**Worked example: Poisson's ratio, density and maximum zone-centre phonon frequency without LO shift of crystals of space group Cm**

The table below lists the Poisson's ratio, density and maximum zone-centre phonon frequency without LO shift of 10 crystals of space group Cm, all calculated with PET-MAD-S 1.6 in UPET.

```
crystal       Poisson's ratio  density (g/cm³)  max. phonon at Γ, no LO shift (cm⁻¹)
CsNa3Se6                 0.27             3.89                                257.21
Si7Sn5                   0.26             4.23                                464.90
Si3GeSnC3                0.21             4.68                                720.88
Na2HgSiTeSe3             0.32             4.74                                435.78
Ti2NbWO8                 0.34             5.56                                822.51
Zn5Te4Se                 0.28             5.58                                204.63
Zr3Hf3CN5                0.22            10.33                                667.11
W4Si5Ge3                 0.17            10.82                                412.27
TaNb5Bi6                 0.28            11.42                                227.03
HfWN                     0.31            15.53                                652.79
```

The density does not follow the Poisson's ratio in any obvious way here. The highest Poisson's ratio in the table belongs to Ti2NbWO8, at 0.34, and the lowest to W4Si5Ge3, at 0.17.